### Calculated lattice parameter a and entropy at 298 K for crystals of space group P-4m2

Here are 13 crystals of space group P-4m2 with their lattice parameter a and entropy at 298 K. These values come from PET-OMAD-S calculations run in UPET 0.3.1.

| crystal | a (Å) | entropy at 298 K (J/(K·mol of atoms)) |
|---|---|---|
| ScAlN2 | 3.260 | 14 |
| NbSiC2 | 3.206 | 16 |
| GaBP2 | 3.468 | 19 |
| YGaN2 | 3.476 | 21 |
| Ge3C | 3.571 | 24 |
| Si5Ge3 | 3.896 | 24 |
| GaInP2 | 3.989 | 30 |
| ZnCd3S4 | 4.018 | 35 |
| MgHgS2 | 4.106 | 35 |
| MgZnSe2 | 4.076 | 35 |
| Ge3Sn | 4.165 | 37 |
| GaIn3As4 | 4.227 | 38 |
| MgCdTe2 | 4.577 | 44 |

The highest entropy at 298 K in the table belongs to MgCdTe2 (44 J/(K·mol of atoms)). The lowest belongs to ScAlN2 (14 J/(K·mol of atoms)). Looking down the columns, crystals with a larger lattice parameter a usually also show a higher entropy at 298 K.

For ScAlN2 and NbSiC2, the lattice parameter a is 3.260 Å and 3.206 Å, and the entropy at 298 K is 14 J/(K·mol of atoms) and 16 J/(K·mol of atoms). Here the crystal with the larger lattice parameter a has the lower entropy at 298 K, against the tendency. The mean entropy at 298 K is 38 J/(K·mol of atoms) for the 3 crystals that contain magnesium and 26 J/(K·mol of atoms) for all the others.